Density of states near the Fermi level, Drude plasma energy, lattice parameter a and density across crystals with the bcc structure

The following table gives density of states near the Fermi level, Drude plasma energy, lattice parameter a and density for 6 crystals with the bcc structure. The values were obtained from LDA calculations performed with VASP.

```
crystal  DOS within 0.2 eV of the Fermi level (states/eV per atom)  Drude plasma energy (eV)  a (Å)  density (g/cm³)
Fe                                                            1.03                     7.480   2.75              8.9
Cr                                                            0.69                     7.740   2.78              8.0
V                                                             1.68                     8.770   2.93              6.7
Mo                                                            0.62                     9.086   3.12             10.5
Ti                                                            2.02                     6.430   3.16              5.0
Ta                                                            1.29                     9.411   3.26             17.4
```

The Drude plasma energy ranges from 6.430 eV for Ti to 9.411 eV for Ta. A higher Drude plasma energy is, for the most part, accompanied by a higher density. The tendency does not hold for V compared with Fe. Although the Drude plasma energy of V is higher, 8.770 eV as opposed to 7.480 eV, its density of 6.7 g/cm³ is lower than the 8.9 g/cm³ of Fe.